# Maximum atomic spin moment and gap between filled and empty levels of hydrogen interstitials

The maximum atomic spin moment and gap between filled and empty levels given below for 15 hydrogen interstitials were obtained from HSE06@PBE calculations performed with GPAW 26.7.0. The crystal structures had previously been relaxed with PBEsol.

```
crystal,crystal structure,defect,max. spin moment of an atom (μB),gap between filled and empty levels (eV)
Y2TaNbO8,C2,"H interstitial, cell of 25 atoms",0.594,1.520
Mg3B2O6,Pnnm,"H interstitial, cell of 45 atoms",0.083,2.363
Si2CO6,C2,"H interstitial, cell of 37 atoms",0.280,3.606
MgS,P6_3mc,"H interstitial, cell of 33 atoms",0.202,2.018
GaAlN2,Pmc2_1,"H interstitial, cell of 33 atoms",0.193,1.958
LaYH2O4,Pm,"H interstitial, cell of 33 atoms",0.181,2.415
RbF,rock salt,"H interstitial, cell of 33 atoms",0.261,4.996
Al2O3,R-3c,"H interstitial, cell of 41 atoms",0.240,3.585
SiC,wurtzite,"H interstitial, cell of 49 atoms",0.169,1.131
LiAlO2,R-3m,"H interstitial, cell of 29 atoms",0.220,3.357
K4NaCl5,I4/m,"H interstitial, cell of 31 atoms",0.238,3.799
RbH,rock salt,"H interstitial, cell of 33 atoms",0.029,0.996
BaHCl,P4/nmm,"H interstitial, cell of 25 atoms",0.058,0.923
LiCl,rock salt,"H interstitial, cell of 33 atoms",0.217,3.087
ZrHfPb2O6,R3m,"H interstitial, cell of 31 atoms",0.153,1.046
```

The values of gap between filled and empty levels span the interval between 0.923 eV, for the H interstitial in BaHCl, and 4.996 eV, for the H interstitial in RbF. As a rule, though not in every case, the maximum atomic spin moment is larger for crystals whose gap between filled and empty levels is larger. The H interstitial in LiAlO2 and the H interstitial in Y2TaNbO8 depart from this trend: the H interstitial in LiAlO2 has the larger gap between filled and empty levels (3.357 eV against 1.520 eV), yet its maximum atomic spin moment is smaller (0.220 μB against 0.594 μB). The mean gap between filled and empty levels is 1.445 eV for the 3 crystals that contain hydrogen and 2.706 eV for those that do not.